# Computed volume per atom and band gap of crystals of space group I-4 that contain oxygen

For 12 crystals of space group I-4 that contain oxygen, volume per atom and band gap were computed with PBEsol, using VASP 6.6.1, and are collected below.

```
crystal     volume per atom (Å³)  band gap (eV)
MgSO4                       17.3          5.666
Mg4SiSnO8                   12.5          2.818
AlNO4                       10.9          5.819
CdSO4                       17.8          3.653
MnAlCdAgO4                  13.4          0.000
VBi2SbO8                    13.1          2.184
BaCdW2O8                    14.5          2.706
BaCdWMoO8                   14.3          2.567
YTaSiGeO8                   10.2          3.468
TiSiO4                      20.6          4.095
Gd2MoSiO8                   11.8          2.316
Ca2WTeO8                    12.9          2.765
```

TiSiO4 has the largest volume per atom of the set, 20.6 Å³, while the smallest volume per atom is that of YTaSiGeO8, 10.2 Å³. Plotted against each other, volume per atom and band gap scatter without a clear trend in this set.